## Volume per atom, band gap and density of crystals that contain oxygen

The values in the following table, the volume per atom, band gap and density of 14 crystals that contain oxygen, were obtained from rVV10 calculations in the unnamed plane-wave code. The mean atomic mass in the table is not a result of the calculations but follows directly from the formula.

```json
[
  {"crystal": "ZnO", "structure": "P4/nmm", "volume per atom (Å³)": 13.787, "band gap (eV)": 0.00, "density (g/cm³)": 4.901, "mean atomic mass (u)": 41},
  {"crystal": "NiO2", "structure": "fluorite", "volume per atom (Å³)": 8.878, "band gap (eV)": 0.00, "density (g/cm³)": 5.654, "mean atomic mass (u)": 30},
  {"crystal": "CdCuPb2O4", "structure": "I4mm", "volume per atom (Å³)": 17.396, "band gap (eV)": 0.00, "density (g/cm³)": 7.808, "mean atomic mass (u)": 82},
  {"crystal": "TiTaMo2O8", "structure": "Pmm2", "volume per atom (Å³)": 11.854, "band gap (eV)": 0.00, "density (g/cm³)": 6.405, "mean atomic mass (u)": 46},
  {"crystal": "In2CuO4", "structure": "spinel", "volume per atom (Å³)": 13.300, "band gap (eV)": 0.00, "density (g/cm³)": 6.371, "mean atomic mass (u)": 51},
  {"crystal": "LiCoH4O4", "structure": "P-1", "volume per atom (Å³)": 7.179, "band gap (eV)": 1.18, "density (g/cm³)": 3.097, "mean atomic mass (u)": 13},
  {"crystal": "ZnSnO2", "structure": "P4mm", "volume per atom (Å³)": 17.386, "band gap (eV)": 1.43, "density (g/cm³)": 5.160, "mean atomic mass (u)": 54},
  {"crystal": "Ag2TeO3", "structure": "Pma2", "volume per atom (Å³)": 16.152, "band gap (eV)": 1.51, "density (g/cm³)": 6.705, "mean atomic mass (u)": 65},
  {"crystal": "PbTiO3", "structure": "P4mm", "volume per atom (Å³)": 13.624, "band gap (eV)": 1.89, "density (g/cm³)": 7.388, "mean atomic mass (u)": 61},
  {"crystal": "Mg3GeO4", "structure": "Cm", "volume per atom (Å³)": 11.181, "band gap (eV)": 2.02, "density (g/cm³)": 3.890, "mean atomic mass (u)": 26},
  {"crystal": "Pb3SO6", "structure": "Cmcm", "volume per atom (Å³)": 18.318, "band gap (eV)": 2.44, "density (g/cm³)": 6.796, "mean atomic mass (u)": 75},
  {"crystal": "GeO2", "structure": "I-42d", "volume per atom (Å³)": 16.046, "band gap (eV)": 3.28, "density (g/cm³)": 3.609, "mean atomic mass (u)": 35},
  {"crystal": "ZrO2", "structure": "R-3m", "volume per atom (Å³)": 13.840, "band gap (eV)": 3.76, "density (g/cm³)": 4.928, "mean atomic mass (u)": 41},
  {"crystal": "CO2", "structure": "Pa-3", "volume per atom (Å³)": 13.909, "band gap (eV)": 6.49, "density (g/cm³)": 1.751, "mean atomic mass (u)": 15}
]
```

The highest density belongs to CdCuPb2O4 (7.808 g/cm³) and the lowest to CO2 (1.751 g/cm³). Crystals with a higher mean atomic mass tend to have a higher density as well. One exception is ZnO, which has a higher mean atomic mass than NiO2 (41 u against 30 u) but a lower density (4.901 g/cm³ against 5.654 g/cm³). Comparing ZnO with NiO2, the heavier atoms of ZnO would by themselves raise its density, but they occupy more room, 13.787 Å³ per atom against 8.878 Å³. As density is the mean atomic mass over the volume per atom, this difference in volume is what makes ZnO the less dense of the two. If we separate the 3 crystals that contain lead from the rest, their mean density is 7.331 g/cm³, compared with 4.770 g/cm³ for the rest. Calculations of this kind do not tell us whether all of these crystals can actually be made, and some of them exist only on paper.